**Results for crystals with the antifluorite structure: elastic constant C44, transverse speed of sound and lattice parameter a**

In this table you will find 9 crystals with the antifluorite structure. I computed their elastic constant C44, transverse speed of sound and lattice parameter a with PET-MAD-S 1.6, running UPET 0.3.1. Unlike the other values, the mean atomic mass follows from the chemical formula and not from the calculations.

```
crystal,C44 (GPa),mean atomic mass (u),transverse speed of sound (km/s),a (Å)
Zn2Pt,11,109,1.0,5.93
In2Au,18,142,1.2,6.57
Zn2Sn,17,83,1.3,6.35
Ga2Au,28,112,1.4,6.09
Al2Pt,34,83,2.0,5.91
Al2Au,52,84,2.3,6.03
Zn2C,53,48,3.2,5.13
Al2Cu,76,39,4.0,5.76
Mg2C,48,20,5.4,5.44
```

Of the crystals in the table, Mg2C has the highest transverse speed of sound (5.4 km/s) and Zn2Pt the lowest (1.0 km/s). If I compare two crystals from the table, the one with the higher elastic constant C44 more often than not has the higher transverse speed of sound. I would point to Zn2C and Mg2C as a case that goes against this. Although Zn2C has the higher elastic constant C44 (53 GPa, compared with 48 GPa), its transverse speed of sound (3.2 km/s) is lower than that of Mg2C (5.4 km/s). Down the group, the transverse speed of sound goes down without a break: Al2Au 2.3 km/s, Ga2Au 1.4 km/s, In2Au 1.2 km/s.